### Results for crystals that contain oxygen: band gaps

VASP calculations at the SCAN level provide the band gaps listed here for 17 crystals that contain oxygen. The crystal structures had been relaxed with r2SCAN before these calculations. The column for mean atomic mass is derived from the formula alone.

```
crystal     structure  band gap (eV)  mean atomic mass (u)
HfGeO4         P6_3mc          5.097                 52.52
HfO2           P3_221          4.893                 70.16
ZrHf2O6          Immm          4.018                 60.47
BaZr2PbO6        Pmm2          3.839                 62.30
HfTi2Pb3O9       Pmm2          2.430                 69.32
KLaSn2O6        I-42m          2.322                 51.14
WTeO6            P2/m          1.549                 50.93
NiO         rock salt          0.918                 37.35
TiPbSO2        P4/mmm          0.421                 63.83
ZnCd2O3         P-3m1          0.231                 56.37
NaNb4O5F       P4/mmm          0.000                 44.87
WGeO4          P4/mmm          0.000                 53.41
TiAlBi2O6      P4/mmm          0.000                 58.88
Os2Bi2O7        Fd-3m          0.000                 82.76
BaSrPb2O6      P4/mmm          0.000                 73.53
MgCu2O3          Pmmn          0.000                 33.23
HfVMo2O8         C222          0.000                 45.78
```

Band gap shows no clear dependence on mean atomic mass here. A mean band gap of 3.288 eV is found for the 5 crystals that contain hafnium, against 0.773 eV for the others. Close in mean atomic mass (70.16 u and 69.32 u), HfO2 and HfTi2Pb3O9 are clearly apart in band gap (4.893 eV and 2.430 eV).